**Computed distance to the site's neighbours and change in volume per atom across a set of point defects in crystals that contain tellurium**

Using the unnamed code, the distance to the site's neighbours and change in volume per atom of the 10 point defects in crystals that contain tellurium collected in this table were computed with r2SCAN.

```
crystal       crystal structure                      defect  mean distance to neighbours (Å)  change in volume (%)
Al2CuAgTe4                  I-4   S-doped, cell of 32 atoms                           2.3965                  -2.3
ZnCd5Te5S                  P3m1  Cu-doped, cell of 36 atoms                           2.5132                  -1.9
Sr2NiTeO6                  I4/m   K-doped, cell of 50 atoms                           2.7821                  -0.5
Zn3Be2Te3Se2                R3m  Sb-doped, cell of 30 atoms                           2.5483                  -0.5
Mo3Te4                      R-3  Ti-doped, cell of 28 atoms                           2.8789                   0.1
GaTe                  rock salt  Al-doped, cell of 54 atoms                           2.8350                   0.2
Cu2HgSiTe4                I-42m  In-doped, cell of 32 atoms                           2.8979                   1.0
MgZnTe2                     R3m  Al-doped, cell of 32 atoms                           2.7180                   1.3
ThSbTe                   P4/nmm  Ba-doped, cell of 24 atoms                           3.4378                   1.9
PdTe                  NiAs type                    4.17% Bi                           3.0407                   2.4
```

Crystals with a larger change in volume per atom tend to have a larger distance to the site's neighbours as well. One deviation concerns Al-doped MgZnTe2 and Ti-doped Mo3Te4, where the change in volume per atom is larger for Al-doped MgZnTe2 (1.3 %, compared with 0.1 % for Ti-doped Mo3Te4) but the distance to the site's neighbours of Al-doped MgZnTe2 (2.7180 Å) is smaller than that of Ti-doped Mo3Te4 (2.8789 Å). With 2.4 %, PdTe with 4.17% Bi shows the largest change in volume per atom in the table, while the smallest change in volume per atom, -2.3 %, belongs to S-doped Al2CuAgTe4.